Computed mean nearest-neighbour distance, layer spacing and interlayer binding energy for sheets that contain selenium

Using PBE+D3(BJ) as implemented in VASP 6.6.1, we computed the mean nearest-neighbour distance, layer spacing and interlayer binding energy of 8 sheets that contain selenium. The table below summarizes these values.

| crystal | form | mean nearest-neighbour distance (Å) | layer spacing (Å) | binding energy of the two layers (J/m²) |
|---|---|---|---|---|
| InSbTe2Se | parallel, Te over Te | 2.929 | 10.60 | 0.25 |
| BiSbSe3 | turned 180°, Se over Se | 2.859 | 10.50 | 0.22 |
| ScSbTeSe2 | turned 180°, Te over Se | 2.803 | 10.39 | 0.27 |
| ScGeSbSe4 | parallel, Se over Sc | 2.673 | 12.82 | 0.37 |
| In2SeS | turned 180°, Se over a hollow | 2.599 | 8.14 | 0.29 |
| ZnSnSe2 | parallel, Se over Zn | 2.566 | 7.87 | 0.31 |
| Ga2TeSe | parallel, Te over Se | 2.513 | 8.85 | 0.19 |
| NiPtSe2 | parallel, Se over Ni | 2.372 | 6.49 | 0.63 |

The layer spacing and the mean nearest-neighbour distance largely move together, so a larger layer spacing mostly comes with a larger mean nearest-neighbour distance. An exception is ScGeSbSe4: its layer spacing is larger than that of BiSbSe3 (12.82 Å against 10.50 Å), yet its mean nearest-neighbour distance is smaller (2.673 Å against 2.859 Å).